The static permittivity, volume per atom and transverse speed of sound given below for 16 crystals that contain oxygen were obtained from PBEsol calculations performed with VASP.

| crystal | structure | static relative permittivity | volume per atom (Å³) | transverse speed of sound (km/s) |
|---|---|---|---|---|
| Mg3ZnSiGeO8 | P3m1 | 10 | 10.7 | 3.35 |
| Y2VAsO8 | I-4m2 | 11 | 13.1 | 3.44 |
| AlGaO3 | R-3 | 12 | 9.1 | 4.72 |
| Ba2BiSbCl2O4 | Amm2 | 12 | 20.8 | 1.95 |
| GaHO2 | Pmn2_1 | 14 | 7.8 | 4.33 |
| Na2LiN3O6 | Imm2 | 15 | 12.2 | 1.94 |
| ZrSiO4 | I4_1/a | 16 | 9.8 | 4.61 |
| ZrCdO3 | R-3 | 17 | 13.2 | 2.69 |
| Hf2ZnCdO6 | R3 | 18 | 12.1 | 2.29 |
| MgZnMo2O8 | P2 | 18 | 10.8 | 2.88 |
| ZnSiO3 | Pnma | 20 | 8.3 | 5.10 |
| CaNbNO2 | P4mm | 23 | 13.4 | 3.24 |
| HfSiSn2O8 | Immm | 25 | 11.2 | 3.64 |
| ZrHf3O8 | P2/m | 28 | 12.4 | 3.50 |
| GaBiSO6 | P312 | 31 | 11.3 | 3.28 |
| Ti2SnPbO6 | P4mm | 49 | 13.0 | 2.45 |

- As a rule, though not in every case, the volume per atom is smaller for crystals whose transverse speed of sound is higher.
- The trend does not hold for CaNbNO2 and Na2LiN3O6. The transverse speed of sound is higher for CaNbNO2 (3.24 km/s) than for Na2LiN3O6 (1.94 km/s), but the volume per atom of CaNbNO2, 13.4 Å³, is larger than the 12.2 Å³ of Na2LiN3O6.
- The same departure from the trend is seen for ZrHf3O8 and MgZnMo2O8: the transverse speed of sound is higher for ZrHf3O8 (3.50 km/s) than for MgZnMo2O8 (2.88 km/s), but the volume per atom of ZrHf3O8 (12.4 Å³) is larger than that of MgZnMo2O8 (10.8 Å³).
- A similar transverse speed of sound does not imply a similar volume per atom: Ba2BiSbCl2O4 and Na2LiN3O6 have a transverse speed of sound of 1.95 km/s and 1.94 km/s respectively, whereas their volumes per atom are 20.8 Å³ and 12.2 Å³.